For 13 crystals of space group Cm that contain phosphorus, the table reports the band gap and density. These are calculated values: VASP was used with PBEsol throughout.

```
crystal,band gap (eV),density (g/cm³)
Al3As2P,1.29,3.28
Al3Ga3Sb2P4,0.74,3.99
Ga4As3P,0.70,5.05
HfGeSn2P4,0.35,5.03
Ga2InSbAsP,0.16,5.27
Ga2In2As3P,0.00,5.24
Ta3Nb2VAsP5,0.00,9.10
Ga4Sb3P,0.00,5.33
Ta3Nb2P5,0.00,9.45
InSbP2,0.00,5.26
AgSi2P3,0.00,3.72
In6Sb2As2PN,0.00,5.78
Mo2As3P,0.00,7.76
```

The density ranges from 3.28 g/cm³ for Al3As2P to 9.45 g/cm³ for Ta3Nb2P5. There is a tendency, with some exceptions, for the band gap to be smaller in crystals where the density is higher. Not every pair follows the trend. Ga2InSbAsP, whose density is higher than that of AgSi2P3 (5.27 g/cm³ versus 3.72 g/cm³), has a band gap of 0.16 eV, which is larger than the 0.00 eV found for AgSi2P3.